This table lists 11 films with (100) faces together with their electron affinity, band gap and ionisation energy, each computed with PBE as implemented in GPAW with local orbitals.

| crystal | crystal structure | film | electron affinity (eV) | band gap (eV) | ionisation energy (eV) |
|---|---|---|---|---|---|
| BaS2(100) | Cmmm | 8.6 Å | 2.417 | 1.0 | 3.368 |
| LiBeAs(100) | – | 9 Å, Li at the surface | 2.671 | 1.5 | 4.132 |
| Ge3Sn(100) | Pmn2_1 | 4.2 Å, H-capped | 2.699 | 2.6 | 5.259 |
| Li3AgBrCl3(100) | I4mm | 12.9 Å | 3.064 | 2.5 | 5.585 |
| Cs2CdCl4(100) | I4/mmm | 13.4 Å | 3.082 | 2.9 | 5.961 |
| AlIn2AsP2(100) | Imm2 | 4.2 Å | 3.437 | 2.0 | 5.401 |
| CaPbB4C4(100) | I422 | 8.1 Å | 4.009 | 0.5 | 4.500 |
| SiO2(100) | rutile | 6.3 Å | 4.035 | 4.5 | 8.524 |
| ZrTiO4(100) | I-4m2 | 7.8 Å | 4.059 | 2.8 | 6.869 |
| InAuAsCl(100) | Pmn2_1 | 4.1 Å | 4.324 | 1.1 | 5.431 |
| Hf2SO3(100) | – | 10 Å, S at the surface | 5.136 | 1.5 | 6.611 |

In broad terms, the band gap tends to be larger where the ionisation energy is higher. One exception is Hf2SO3(100) relative to Ge3Sn(100). The ionisation energy is 6.611 eV for Hf2SO3(100) and 5.259 eV for Ge3Sn(100), but the band gap of Hf2SO3(100), 1.5 eV, is smaller than the 2.6 eV of Ge3Sn(100). Values of the band gap range from 0.5 eV for CaPbB4C4(100) to 4.5 eV for SiO2(100). The 3 crystals that contain oxygen have a mean band gap of 2.9 eV, compared with 1.8 eV for the remainder.